Below are the electronic permittivity, minimum optical phonon frequency, effective electron mass and mean nearest-neighbour distance for 9 crystals of three elements. All values are my own calculations, done with PBE in VASP.

| crystal | electronic relative permittivity | min. optical phonon at Γ (cm⁻¹) | electron mass (mₑ) | mean nearest-neighbour distance (Å) |
|---|---|---|---|---|
| Rb2ZrF6 (P-3m1) | 2.2 | −27 | 3.4 | 2.240 |
| Rb4SeS4 (P-43m) | 4.1 | 32 | 1.8 | 2.835 |
| Ca2Ta2O7 (Fd-3m) | 4.9 | 51 | 0.7 | 2.069 |
| Cs2PtBr6 (Fm-3m) | 3.5 | 31 | 0.7 | 2.821 |
| Li7AgO4 (P-43m) | 3.6 | −73 | 0.5 | 2.051 |
| CdPbF4 (P4/mmm) | 3.2 | 75 | 0.5 | 2.444 |
| ScGaO3 (R32) | 4.7 | 159 | 0.4 | 2.016 |
| Mg4ZnO5 (C2/m) | 3.5 | 138 | 0.3 | 2.123 |
| GaInO3 (R3c) | 4.9 | 127 | 0.2 | 2.001 |

- As a rule in this table, a higher minimum optical phonon frequency goes together with a smaller effective electron mass.
- One pair that does not fit is Rb4SeS4 (minimum optical phonon frequency 32 cm⁻¹, effective electron mass 1.8 mₑ) and Li7AgO4 (minimum optical phonon frequency −73 cm⁻¹, effective electron mass 0.5 mₑ). The minimum optical phonon frequency of Rb4SeS4 is higher, and still its effective electron mass is larger.
- The minimum optical phonon frequency ranges from −73 cm⁻¹ for Li7AgO4 to 159 cm⁻¹ for ScGaO3.

Reading the phonon table: any frequency given with a minus sign is really an imaginary one. A structure with such a mode is not stable in this form.